**Calculated density of states near the Fermi level, mean nearest-neighbour distance and surface energy of films that contain nickel**

Calculations with r2SCAN in the unnamed code were carried out for 8 films that contain nickel. The resulting density of states near the Fermi level, mean nearest-neighbour distance and surface energy are summarized in the table.

```
crystal             crystal structure    film  DOS within 0.2 eV of the Fermi level (states/eV per atom)  mean nearest-neighbour distance (Å)  surface energy (J/m²)
Ni4Mo(101)                       I4/m   6.0 Å                                                      1.238                               2.4069                   3.05
NiCu(10-10)                      R-3m   5.7 Å                                                      1.248                               2.4115                   2.28
Al3NiRu(100)                     I4mm   7.6 Å                                                      0.438                               2.4587                   2.48
TlNi2S2(101)                   I4/mmm  10.7 Å                                                      0.855                               2.3303                   0.43
NiCu5(100)                       C2/m  12.2 Å                                                      0.456                               2.4862                   1.61
CoNi2Si6(100)                  I4/mmm   7.6 Å                                                      0.245                               2.2984                   1.58
La2InNi2(100)                  P4/mbm   7.5 Å                                                      0.714                               2.5839                   1.10
Ti2CoNi2Si4(11-20)               P3m1   5.8 Å                                                      0.543                               2.2896                   2.16
```

A clear correlation between density of states near the Fermi level and surface energy is not found in the present data. The density of states near the Fermi level is highest for NiCu(10-10) (1.248 states/eV per atom) and lowest for CoNi2Si6(100) (0.245 states/eV per atom).